## Crystals that contain zinc: effective hole mass and band gap

Below are effective hole mass and band gap for 18 crystals that contain zinc. The values were computed with GLLB-SC, using GPAW 26.7.0. Before these calculations, all structures had been relaxed with PBEsol. The column of mean atomic mass follows directly from each formula.

| crystal | structure | hole mass (mₑ) | mean atomic mass (u) | band gap (eV) |
|---|---|---|---|---|
| ZnCd3Se4 | Cm | 0.3 | 90 | 1.569 |
| Zn2HgTe3 | P3m1 | 0.1 | 119 | 0.752 |
| Zn2BeS3 | P3m1 | 0.5 | 39 | 4.601 |
| ZnSnSeS | R3m | 0.6 | 74 | 1.183 |
| Ca2ZnN2 | I4/mmm | 1.2 | 35 | 2.366 |
| CdZnS2 | P6_3mc | 0.5 | 60 | 2.683 |
| BaZn2P2 | P-3m1 | 0.2 | 66 | 1.187 |
| ZnCd3Te4 | P3m1 | 0.2 | 114 | 1.439 |
| LiZnPO4 | I-4 | 3.5 | 24 | 7.441 |
| ZnF2 | P3_121 | 2.7 | 34 | 7.424 |
| ZnPbSeS | R3m | 0.7 | 96 | 1.856 |
| Zn4TeSe2S | P-42m | 0.3 | 72 | 2.028 |
| Zn6CdHgS8 | P3m1 | 0.6 | 60 | 1.938 |
| ZnBeTe2 | P3m1 | 0.3 | 82 | 2.675 |
| ZnTl2GeSe4 | I-42m | 0.5 | 108 | 1.083 |
| Zn3Te2S | P3m1 | 0.2 | 81 | 1.007 |
| Zn5CdTeSeS4 | Cm | 0.5 | 65 | 1.900 |
| Zn4SeS3 | P3m1 | 0.4 | 55 | 2.900 |

The largest band gap belongs to LiZnPO4, at 7.441 eV. The smallest belongs to Zn2HgTe3, at 0.752 eV. Band gap and mean atomic mass tend to move in opposite directions: where band gap is larger, mean atomic mass is mostly lower. Compare ZnCd3Te4 and Zn3Te2S: band gap 1.439 eV against 1.007 eV, mean atomic mass 114 u against 81 u. Here the larger band gap comes with a mean atomic mass that is higher.